### Table: distance to the site's neighbours and gap between filled and empty levels of point defects in crystals that contain oxygen

For 9 point defects in crystals that contain oxygen, the distance to the site's neighbours and gap between filled and empty levels were calculated with r2SCAN using VASP, and the results are collected in the table below.

| crystal | crystal structure | defect | mean distance to neighbours (Å) | gap between filled and empty levels (eV) |
|---|---|---|---|---|
| BaSrHfTiO6 | F-43m | La-doped, cell of 40 atoms | 2.773 | 0.00 |
| MgZnIn4O8 | F-43m | 12.5% F | 2.336 | 0.00 |
| AlAgO2 | R-3m | Mg-doped, cell of 28 atoms | 2.044 | 0.00 |
| MgCd3O4 | Amm2 | Sb-doped, cell of 32 atoms | 2.108 | 0.00 |
| ZnCdO2 | R3m | 25% Sn | 2.176 | 0.71 |
| Zr3TiO8 | I-42m | Nb-doped, cell of 48 atoms | 2.172 | 0.94 |
| WO3 | P6/mmm | Te-doped, cell of 24 atoms | 1.903 | 1.01 |
| BiVO4 | I4_1/amd | Nb-doped, cell of 36 atoms | 1.840 | 2.57 |
| Mg2SiSnO6 | R3 | Ti-doped, cell of 40 atoms | 1.981 | 4.03 |

If the crystals are compared in pairs, the one with the larger distance to the site's neighbours usually has the smaller gap between filled and empty levels. ZnCdO2 with 25% Sn and Mg-doped AlAgO2 go against this tendency. The distance to the site's neighbours is larger for ZnCdO2 with 25% Sn (2.176 Å) than for Mg-doped AlAgO2 (2.044 Å), whereas the gap between filled and empty levels of ZnCdO2 with 25% Sn, 0.71 eV, is larger than that of Mg-doped AlAgO2, 0.00 eV.